### Computed density of states near the Fermi level and work function, sheets that contain sulfur

The table below lists the density of states near the Fermi level and work function of 8 sheets that contain sulfur, which we calculate with PBEsol in VASP. All structures come from a prior relaxation with PBE+D3(BJ).

| crystal | form | DOS within 0.2 eV of the Fermi level (states/eV per atom) | work function (eV) |
|---|---|---|---|
| GeSeS | 4 layers | 0.15 | 5.71 |
| TiMoS4 | 2 layers | 0.55 | 6.18 |
| NbS2 | 4 layers | 0.57 | 5.40 |
| ZrHfTaS6 | single layer | 0.31 | 5.27 |
| NbSnSe2S2 | 3 layers | 0.40 | 5.47 |
| ReW2MoS8 | single layer | 0.53 | 4.06 |
| TaS2 | single layer | 0.49 | 5.07 |
| MoSnSe2S2 | 2 layers | 0.36 | 5.64 |

Across the table, work function and density of states near the Fermi level vary without a clear pattern between them.